# Point defects in crystals that contain platinum: density of states near the Fermi level and substitution energy

The density of states near the Fermi level and substitution energy given here for 14 point defects in crystals that contain platinum come from r2SCAN calculations in GPAW.

| crystal | crystal structure | defect | DOS within 0.4 eV of the Fermi level (states/eV per atom) | substitution energy (eV) |
|---|---|---|---|---|
| NiPtSi2 | P4mm | Ag-doped, cell of 32 atoms | 0.300 | 2.6 |
| Al2PtRu | Heusler | Au-doped, cell of 32 atoms | 0.354 | 2.2 |
| PtRu2 | R32 | Au-doped, cell of 24 atoms | 1.147 | 1.3 |
| YPt5 | P6/mmm | Sc-doped, cell of 36 atoms | 0.639 | 1.2 |
| Pt4SiGe | Cmmm | Sb-doped, cell of 24 atoms | 0.250 | 0.9 |
| AlCuPt2 | P4/mmm | Ga-doped, cell of 32 atoms | 0.206 | 0.8 |
| In2Pt | antifluorite | Au-doped, cell of 24 atoms | 0.389 | 0.8 |
| Al6CuPt | P4/mmm | In-doped, cell of 32 atoms | 0.339 | 0.7 |
| PtSi | Pnma | Fe-doped, cell of 32 atoms | 0.243 | 0.7 |
| NiPt4Mo2Si5 | Pm | Sb-doped, cell of 24 atoms | 0.419 | 0.7 |
| AlCu3Pt4 | I4/mmm | Au-doped, cell of 32 atoms | 0.372 | 0.5 |
| CaPt2 | cubic Laves | In-doped, cell of 24 atoms | 0.506 | 0.4 |
| Al3NiPt | P3m1 | Ir-doped, cell of 30 atoms | 0.232 | 0.3 |
| PdPtGe | P-62m | Ga-doped, cell of 27 atoms | 0.257 | -0.4 |

Ag-doped NiPtSi2 has the highest substitution energy in the table (2.6 eV), Ga-doped PdPtGe the lowest substitution energy (-0.4 eV). The substitution energy and the density of states near the Fermi level show no clear relation in this table.

Defect energies are for neutral defects, with atoms exchanged with the pure elements.